### Calculated formation energies of crystals that contain titanium

We calculated the formation energies of 9 crystals that contain titanium. The method was RPA@r2SCAN. The calculations ran in VASP. Before these calculations, all structures were relaxed with HSE06. The mean atomic mass is not a result of the calculations. It follows from the formula.

```
crystal	structure	mean atomic mass (u)	formation energy (eV/atom)
TiSiO4	F-43m	23.3	-2.996
SrCaTi2O6	I-42m	31.9	-3.372
TiZnO3	R3c	32.2	-2.597
TiSnO4	I-4m2	38.4	-2.475
Ca2TiPtO6	I4/m	41.9	-2.497
SrCaTiPtO6	I-4	46.7	-2.512
HfTiO4	I4_1md	48.4	-3.436
Sr2TiPtO6	I4/m	51.4	-2.542
Ba2TiSnO6	Fm-3m	53.7	-2.952
```

Sort the crystals by mean atomic mass. The formation energy then follows no clear trend. Take the 3 crystals that contain platinum. Their formation energies average -2.517 eV/atom. The remaining crystals average -2.971 eV/atom. The formation energy ranges from -3.436 eV/atom for HfTiO4 to -2.475 eV/atom for TiSnO4.